Using AM05 calculations run in SIESTA, the Fermi velocity and density of states near the Fermi level were determined for 8 crystals that contain tungsten. The results are shown below. Structural relaxation had been carried out with PBEsol before the properties were calculated. Unlike the other columns, the mean atomic mass does not come from the calculations. It is fixed by the formula of each crystal.

```json
[
  {"crystal": "AlWN2", "structure": "P3m1", "mean Fermi velocity (×10⁵ m/s)": 2.461, "DOS within 0.2 eV of the Fermi level (states/eV per atom)": 0.7, "mean atomic mass (u)": 60},
  {"crystal": "Co2WSi", "structure": "Heusler", "mean Fermi velocity (×10⁵ m/s)": 2.009, "DOS within 0.2 eV of the Fermi level (states/eV per atom)": 1.4, "mean atomic mass (u)": 82},
  {"crystal": "CoNiW2", "structure": "Pmmm", "mean Fermi velocity (×10⁵ m/s)": 3.875, "DOS within 0.2 eV of the Fermi level (states/eV per atom)": 0.7, "mean atomic mass (u)": 121},
  {"crystal": "CoCuW2", "structure": "P4/mmm", "mean Fermi velocity (×10⁵ m/s)": 3.839, "DOS within 0.2 eV of the Fermi level (states/eV per atom)": 0.9, "mean atomic mass (u)": 123},
  {"crystal": "W2C", "structure": "CdI2 type", "mean Fermi velocity (×10⁵ m/s)": 6.954, "DOS within 0.2 eV of the Fermi level (states/eV per atom)": 0.5, "mean atomic mass (u)": 127},
  {"crystal": "W2Mo", "structure": "CdI2 type", "mean Fermi velocity (×10⁵ m/s)": 7.986, "DOS within 0.2 eV of the Fermi level (states/eV per atom)": 0.5, "mean atomic mass (u)": 155},
  {"crystal": "TaNbW2", "structure": "P2/m", "mean Fermi velocity (×10⁵ m/s)": 5.919, "DOS within 0.2 eV of the Fermi level (states/eV per atom)": 0.7, "mean atomic mass (u)": 160},
  {"crystal": "TaW2Mo", "structure": "P2/m", "mean Fermi velocity (×10⁵ m/s)": 7.807, "DOS within 0.2 eV of the Fermi level (states/eV per atom)": 0.4, "mean atomic mass (u)": 161}
]
```

The density of states near the Fermi level ranges from 0.4 states/eV per atom for TaW2Mo to 1.4 states/eV per atom for Co2WSi. In these crystals, a higher density of states near the Fermi level generally goes along with a lower Fermi velocity. Comparing CoCuW2 with AlWN2 shows a departure from the tendency: CoCuW2 has the higher density of states near the Fermi level (0.9 states/eV per atom versus 0.7 states/eV per atom) but the higher Fermi velocity (3.839 ×10⁵ m/s versus 2.461 ×10⁵ m/s). Taking the 3 crystals that contain cobalt as one group, their mean density of states near the Fermi level comes to 1.0 states/eV per atom, against 0.6 states/eV per atom for all other crystals in the table.